### Calculated maximum atomic spin moment and density of states near the Fermi level of point defects in crystals that contain oxygen

Using the unnamed code at the r2SCAN+rVV10 level, we obtain the maximum atomic spin moment and density of states near the Fermi level for 8 point defects in crystals that contain oxygen. The table below summarizes them. The geometries rest on r2SCAN, with which we relax each crystal before the calculations reported here.

| crystal | crystal structure | defect | max. spin moment of an atom (μB) | DOS within 0.4 eV of the Fermi level (states/eV per atom) |
|---|---|---|---|---|
| Sr2VO4 | I4/mmm | Fe-doped, cell of 35 atoms | 3.8 | 0.19 |
| BaFeO3 | P6_3/mmc | Cl-doped, cell of 30 atoms | 3.8 | 0.21 |
| Sr2Fe2Se2OF2 | I4/mmm | Sr vacancy, cell of 35 atoms | 3.6 | 0.23 |
| CrAg2O2 | P-3m1 | Cr vacancy, cell of 34 atoms | 2.1 | 0.22 |
| Ba4LaRu3O12 | C2/m | Fe-doped, cell of 40 atoms | 1.6 | 0.23 |
| Ba2ZrRuO6 | P4/mmm | Cs-doped, cell of 40 atoms | 1.4 | 0.19 |
| NbV3O8 | Cmmm | O vacancy (site 2 of 3), cell of 23 atoms | 1.4 | 0.30 |
| La3Ni2O6 | I4/mmm | S-doped, cell of 33 atoms | 1.3 | 0.15 |

We find no clear connection between the maximum atomic spin moment and the density of states near the Fermi level of these crystals.